# Minimum direct gap and density in crystals of space group Fdd2, calculated values

The table lists 6 crystals of space group Fdd2. For each crystal it gives the minimum direct gap and density. All values were calculated with PBE in the unnamed code. With PBE, calculated volumes are usually slightly too large. This makes the densities slightly too low.

```
crystal,minimum direct gap (eV),density (g/cm³)
RbPH2O4,5.19,2.690
Al2O3,4.33,3.934
Sb2O3,3.60,3.616
Bi2O3,2.39,8.333
Ag2O3,0.62,6.612
Ba3P4,0.49,4.174
```

Crystals with a larger minimum direct gap mostly have a lower density. This is a tendency, not a strict rule. An exception: Bi2O3 has a minimum direct gap of 2.39 eV, above the 0.49 eV of Ba3P4. Its density, 8.333 g/cm³, is higher than the 4.174 g/cm³ of Ba3P4. The density ranges from 2.690 g/cm³ to 8.333 g/cm³. The low end is RbPH2O4. The high end is Bi2O3.